All mean nearest-neighbour distance and surface energy values for the 15 films with (10-11) faces below were calculated in SevenNet 0.13.0 at the SevenNet-l3i5 level.

| crystal | crystal structure | film | mean nearest-neighbour distance (Å) | surface energy (J/m²) |
|---|---|---|---|---|
| Sc(10-11) | hcp | 5.0 Å | 3.095 | 0.9 |
| Ti3Sn(10-11) | P6_3/mmc | 10.3 Å | 2.801 | 1.4 |
| GeSb2Te2Se2(10-11) | R-3m | 3.5 Å | 2.726 | 0.2 |
| CuAu4(10-11) | R-3m | 10.1 Å | 2.720 | 0.9 |
| Re(10-11) | hcp | 10.5 Å | 2.711 | 2.5 |
| Al4Co(10-11) | R-3m | 9.8 Å | 2.491 | 1.0 |
| Ni2Pt(10-11) | P-3m1 | 8.5 Å | 2.454 | 2.1 |
| FeNi(10-11) | R-3m | 8.5 Å | 2.420 | 1.8 |
| ZrCo6Ge6(10-11) | P6/mmm | 11.5 Å | 2.417 | 1.3 |
| HfCu2P2(10-11) | P-3m1 | 8.6 Å | 2.359 | 1.3 |
| LuInO3(10-11) | R-3 | 9.2 Å | 2.110 | 1.6 |
| Ti6NO(10-11) | P-31c | 8.0 Å | 2.040 | 1.2 |
| NaNbO3(10-11) | R-3 | 8.9 Å | 1.980 | 0.6 |
| TiZnO3(10-11) | R-3 | 4.2 Å | 1.904 | 0.6 |
| AlGaO3(10-11) | R-3 | 8.1 Å | 1.818 | 1.6 |

At one end of the range stands Re(10-11), whose surface energy of 2.5 J/m² is the highest in the table, and at the other end GeSb2Te2Se2(10-11), with 0.2 J/m². No consistent pattern links the surface energy to the mean nearest-neighbour distance among the crystals listed.